### Films with (100) faces: surface energy and minimum direct gap

Entries: 11 films with (100) faces. For each, surface energy and minimum direct gap as calculated with PBEsol (VASP 6.6.1).

```
crystal          crystal structure    film  surface energy (J/m²)  minimum direct gap (eV)
Zn5SeS4(100)                  Imm2   7.7 Å                  0.487                      2.4
Na2CdSnTe4(100)              I-42m   4.1 Å                  0.188                      1.5
Ga3AsP2(100)                Cmc2_1  17.5 Å                  0.765                      1.4
ZnO(100)                  P4_2/mnm   5.5 Å                  0.623                      1.4
Ga5As2P3(100)                   C2   8.7 Å                  1.117                      1.1
Ga5Sb4As(100)                  I-4   9.5 Å                  0.716                      0.9
NaScZn4N4(100)                P2/m  17.3 Å                  0.769                      0.9
Si2GeC(100)                 Pmn2_1   8.5 Å                  1.206                      0.7
NaAs(100)               P2_12_12_1   5.9 Å                  0.472                      0.6
Al2GaInN4(100)                 I-4   9.1 Å                  2.621                      0.6
HgGeSe2(100)                Pmn2_1   7.8 Å                  0.333                      0.5
```

Range of surface energy: from 0.188 J/m² for Na2CdSnTe4(100) to 2.621 J/m² for Al2GaInN4(100). In this set, surface energy does not follow minimum direct gap in any clear way. Averaged over the 4 crystals that contain gallium, the surface energy is 1.305 J/m². Over the rest it is 0.583 J/m².